# Mean nearest-neighbour distance and density for a set of crystals of space group Cm

We calculated the mean nearest-neighbour distance and density for 17 crystals of space group Cm using PET-OMAD-S in UPET, and the results are gathered in the table. The mean atomic mass in the table is taken from the formula, not from the calculations.

```
crystal        mean nearest-neighbour distance (Å)  density (g/cm³)  mean atomic mass (u)
AlInO3                                       1.898              5.7                 37.96
Al2In3N5                                     1.970              5.9                 46.85
B3SbAsP                                      2.021              5.1                 43.35
Y3Al3In2N8                                   2.169              6.1                 43.09
In4AsN3                                      2.229              6.6                 72.03
Zn6TeS5                                      2.339              4.6                 56.68
Al4GaIn3As2P6                                2.413              3.9                 53.61
Al4SbAs3                                     2.480              3.9                 56.81
AlIn4As2P3                                   2.499              4.8                 72.90
GaIn4As2P3                                   2.500              5.1                 77.18
Hf3W4Si5                                     2.521             12.0                117.60
SiGe3Sn4                                     2.554              5.3                 90.10
TaAl7CuMo2                                   2.611              6.4                 56.84
Ge5Te3S2                                     2.630              5.7                 81.01
Mg5TeSe3S                                    2.635              4.1                 51.81
Zn3CdHgTe5                                   2.668              6.3                114.71
SnPb4Te2Se3                                  3.076              8.0                143.96
```

At 3.076 Å, SnPb4Te2Se3 tops the table in mean nearest-neighbour distance, while AlInO3 sits at the bottom with 1.898 Å. By and large, the mean nearest-neighbour distance and the mean atomic mass rise together here: where the mean nearest-neighbour distance is larger, the mean atomic mass is usually higher too.

Compare Mg5TeSe3S with AlIn4As2P3. The mean nearest-neighbour distance is 2.635 Å for Mg5TeSe3S and 2.499 Å for AlIn4As2P3, so Mg5TeSe3S has the larger mean nearest-neighbour distance. Even so, its mean atomic mass is lower: 51.81 u against 72.90 u. Likewise, TaAl7CuMo2 has a larger mean nearest-neighbour distance than GaIn4As2P3 (2.611 Å and 2.500 Å), while its mean atomic mass of 56.84 u is lower than the 77.18 u found for GaIn4As2P3. Although the mean nearest-neighbour distance of Al4SbAs3 (2.480 Å) nearly matches that of Hf3W4Si5 (2.521 Å), the mean atomic mass of Al4SbAs3 is 56.81 u, well away from the 117.60 u of Hf3W4Si5.